For 6 crystals that contain oxygen, the table gives the effective electron mass, effective hole mass and band gap as obtained from PBEsol calculations carried out with FLEUR MaX-R8.1. The crystal structures used here had been relaxed beforehand with PBE. The mean atomic mass is simply obtained from the formula, whereas the other values come from the calculations.

| crystal | electron mass (mₑ) | hole mass (mₑ) | band gap (eV) | mean atomic mass (u) |
|---|---|---|---|---|
| NaBiO2 (C2/m) | 0.509 | 4.662 | 1.5 | 65.99 |
| ZrO2 (fluorite) | 0.791 | 0.704 | 3.2 | 41.07 |
| SrCaO2 (R-3m) | 0.538 | 0.820 | 3.3 | 39.92 |
| GeO2 (rutile) | 0.205 | 1.307 | 1.2 | 34.88 |
| Li2GaInO4 (P-3m1) | 0.310 | 1.451 | 2.0 | 32.80 |
| AlInO3 (P6_3/mmc) | 0.254 | 1.453 | 2.0 | 37.96 |

There is a general tendency in the table for the effective electron mass to be larger when the band gap is larger. AlInO3 and NaBiO2 go against this trend. AlInO3 has the larger band gap of the two (2.0 eV against 1.5 eV), yet its effective electron mass, 0.254 mₑ, is smaller than that of NaBiO2, 0.509 mₑ. Of the crystals listed, SrCaO2 has the largest band gap, 3.3 eV, and GeO2 the smallest, 1.2 eV.